Mean nearest-neighbour distance and surface energy of films with (001) faces from calculation

Calculations with PBEsol in the unnamed plane-wave code provided the mean nearest-neighbour distance and surface energy of the 6 films with (001) faces listed here.

| crystal | crystal structure | film | mean nearest-neighbour distance (Å) | surface energy (J/m²) |
|---|---|---|---|---|
| V4W3(001) | I4/mmm | 10.6 Å | 2.56 | 4.09 |
| TiSiGe(001) | P2/c | 12.0 Å | 2.53 | 1.91 |
| BaPt4Si4(001) | I4/m | 6.9 Å | 2.47 | 1.20 |
| Co3B(001) | Pnma | 8.7 Å | 1.97 | 3.06 |
| VInO3(001) | Pnma | 7.8 Å | 1.95 | 0.97 |
| LaC2(001) | I4/mmm | 13.1 Å | 1.71 | 0.90 |

Among these crystals, the surface energy is highest for V4W3(001), at 4.09 J/m², and lowest for LaC2(001), at 0.90 J/m². The surface energy and the mean nearest-neighbour distance tend to rise together: a higher surface energy usually comes with a larger mean nearest-neighbour distance. Co3B(001) does not follow this tendency: its surface energy is higher than that of TiSiGe(001) (3.06 J/m² compared with 1.91 J/m²), yet its mean nearest-neighbour distance is smaller (1.97 Å compared with 2.53 Å).